**Band gaps of crystals of space group Pmmn that contain oxygen**

Values of band gaps for 6 crystals of space group Pmmn that contain oxygen are given below. They were calculated with SIESTA at the PBE level. Mean atomic masses are given from the formula and are not calculation results.

```
crystal   mean atomic mass (u)  band gap (eV)
V2O5                     25.98            1.9
RbNa2BO3                 27.18            2.9
CsNa2BO3                 33.96            3.3
SrCu2O3                  43.78            0.0
ZrHfO4                   55.62            4.1
HfNbO4                   55.90            0.0
```

In this table the mean atomic mass and the band gap show no clear relation.